### Survey of minimum optical phonon frequency, maximum zone-centre phonon frequency without LO shift and density in crystals of space group P2 that contain oxygen

The table below lists the minimum optical phonon frequency, maximum zone-centre phonon frequency without LO shift and density of 12 crystals of space group P2 that contain oxygen, all calculated with MACE-MPA-0 in MACE.

| crystal | min. optical phonon at Γ (cm⁻¹) | max. phonon at Γ, no LO shift (cm⁻¹) | density (g/cm³) |
|---|---|---|---|
| HfTa2ZnO8 | 86.35 | 816 | 8.5 |
| LaLuTa2O8 | 16.62 | 772 | 8.4 |
| LaScTa2O8 | 75.99 | 784 | 7.1 |
| ZrHfSn2O8 | 107.81 | 713 | 7.0 |
| MgZnW2O8 | 98.65 | 849 | 7.0 |
| LaScTaNbO8 | 70.65 | 771 | 6.1 |
| YTaNbAlO8 | 68.00 | 783 | 6.0 |
| AlAgMo2O8 | −45.29 | 806 | 5.4 |
| HfSiGeO6 | −73.71 | 997 | 3.8 |
| GaSiGeO6 | −62.76 | 982 | 3.0 |
| ZrSiGeO6 | −85.41 | 979 | 2.8 |
| TiSiGeO6 | −75.35 | 1011 | 2.7 |

HfTa2ZnO8 stands out with the highest density in the table (8.5 g/cm³), and TiSiGeO6 has the lowest density (2.7 g/cm³). The density and the minimum optical phonon frequency follow each other fairly well. A higher density usually means a higher minimum optical phonon frequency. Not every crystal fits, though. LaLuTa2O8 has a density of 8.4 g/cm³ against 7.0 g/cm³ for ZrHfSn2O8, but its minimum optical phonon frequency, at 16.62 cm⁻¹, is lower than the 107.81 cm⁻¹ of ZrHfSn2O8. A clean group trend shows up in TiSiGeO6 2.7 g/cm³, ZrSiGeO6 2.8 g/cm³, HfSiGeO6 3.8 g/cm³. As one element moves down its group, the density goes up each time. The 4 crystals that contain germanium have a mean density of 3.1 g/cm³, compared with 6.9 g/cm³ for the rest.

If a phonon frequency in this table is negative, read it as imaginary. In that case the structure is not stable as it stands.